## Defect formation energy and maximum shift of a host atom: calculated values for point defects in crystals that contain hafnium

The table lists the defect formation energy and maximum shift of a host atom of 13 point defects in crystals that contain hafnium, calculated with MACE-MPA-0 in MACE.

| crystal | crystal structure | defect | defect formation energy (eV) | max. shift of a host atom (Å) |
|---|---|---|---|---|
| HfVH4 | R-3m | V vacancy, cell of 23 atoms | 0.87 | 0.096 |
| HfC | rock salt | Hf interstitial, cell of 33 atoms | 10.03 | 0.453 |
| ZrHfTi2O8 | P2 | O vacancy (site 2 of 4), cell of 23 atoms | 5.32 | 0.203 |
| Hf2Te3S3 | – | Te-on-S antisite (site 3 of 3), sheet, cell of 32 atoms | 0.96 | 0.510 |
| HfGeO4 | I4_1/a | O interstitial, cell of 25 atoms | 2.57 | 0.823 |
| HfS2 | – | Hf vacancy, sheet, cell of 35 atoms | 3.56 | 0.150 |
| Zr3HfO8 | P-42m | Zr interstitial, cell of 25 atoms | 4.53 | 0.247 |
| HfGe2 | Cmcm | Ge vacancy (8-fold site), cell of 29 atoms | 1.13 | 0.168 |
| BaSrHf2O6 | P4/mmm | Li interstitial, cell of 31 atoms | 1.62 | 0.373 |
| ZrHf2TiO8 | I-42m | O vacancy (4-fold site), cell of 23 atoms | 5.21 | 0.251 |
| Zr4HfO10 | I4/m | O vacancy (next to 4 Zr), cell of 44 atoms | 3.21 | 0.470 |
| CaHfAs2 | R-3m | O interstitial, −0.5% biaxial strain in the (0001) plane, cell of 29 atoms | -2.48 | 0.398 |
| HfO2 | P4_2/mnm | H interstitial, cell of 25 atoms | 0.15 | 0.314 |

Here the defect formation energy and the maximum shift of a host atom do not vary together in any recognizable way. The maximum shift of a host atom is largest for the O interstitial in HfGeO4 (0.823 Å) and smallest for the V vacancy in HfVH4 (0.096 Å). Energies of the defects refer to the neutral state and to exchange of atoms with the pure elements.